The density of states near the Fermi level and Fermi velocity of 10 crystals of the CsCl type were calculated with LDA, using ABINIT 10.8.3, and are given in the table. Structures were relaxed beforehand with PBE. The mean atomic mass is fixed by the formula and is not a result of the runs.

```
crystal,DOS within 0.2 eV of the Fermi level (states/eV per atom),mean Fermi velocity (×10⁵ m/s),mean atomic mass (u)
NaIn,0.5,10.6,69
AlCu,0.3,9.2,45
TiRu,0.3,7.1,74
AlRu,0.8,5.5,64
ZrRh,1.0,5.4,97
ZrPd,1.2,4.7,99
ZrCo,1.2,4.0,75
TaRu,1.6,3.3,141
ZrTi,2.2,3.1,70
IrRu,2.3,2.7,147
```

On the whole, Fermi velocity runs against density of states near the Fermi level: the higher the density of states near the Fermi level, the lower the Fermi velocity, with exceptions. One exception: the density of states near the Fermi level of NaIn is higher than that of TiRu, 0.5 states/eV per atom against 0.3 states/eV per atom, yet its Fermi velocity, 10.6 ×10⁵ m/s, is higher than 7.1 ×10⁵ m/s.